# Minimum direct gaps of crystals of space group Imm2

For 8 crystals of space group Imm2, the minimum direct gaps listed here come from calculations with r2SCAN, carried out in GPAW 26.7.0. These calculations started from structures already relaxed with PBEsol. One column stands apart: the mean atomic mass is read off the formula, not obtained from the calculations.

```json
[
  {"crystal": "Cd4HgTe5", "mean atomic mass (u)": 128.82, "minimum direct gap (eV)": 0.87},
  {"crystal": "Al2InSb3", "mean atomic mass (u)": 89.01, "minimum direct gap (eV)": 1.37},
  {"crystal": "Al2InAs3", "mean atomic mass (u)": 65.59, "minimum direct gap (eV)": 1.65},
  {"crystal": "Al5As4P", "mean atomic mass (u)": 46.56, "minimum direct gap (eV)": 1.78},
  {"crystal": "AlGa2As2P", "mean atomic mass (u)": 57.87, "minimum direct gap (eV)": 1.91},
  {"crystal": "YScInN3", "mean atomic mass (u)": 48.45, "minimum direct gap (eV)": 1.97},
  {"crystal": "Al2InP3", "mean atomic mass (u)": 43.62, "minimum direct gap (eV)": 1.98},
  {"crystal": "Al2GaP3", "mean atomic mass (u)": 36.10, "minimum direct gap (eV)": 2.25}
]
```

Broadly speaking, a higher mean atomic mass goes hand in hand with a smaller minimum direct gap in this table. Not every crystal follows suit. Although AlGa2As2P exceeds Al5As4P in mean atomic mass, with 57.87 u against 46.56 u, its minimum direct gap of 1.91 eV is larger than that of Al5As4P, which is 1.78 eV. Of all the crystals listed, Al2GaP3 has the largest minimum direct gap, namely 2.25 eV, and Cd4HgTe5 the smallest, namely 0.87 eV. Going down the group for one element while the rest stays fixed pushes the minimum direct gap downwards without interruption: Al2InP3 1.98 eV, Al2InAs3 1.65 eV, Al2InSb3 1.37 eV. Averaged over the 4 crystals that contain phosphorus, the minimum direct gap comes to 1.98 eV. The remaining crystals average 1.47 eV.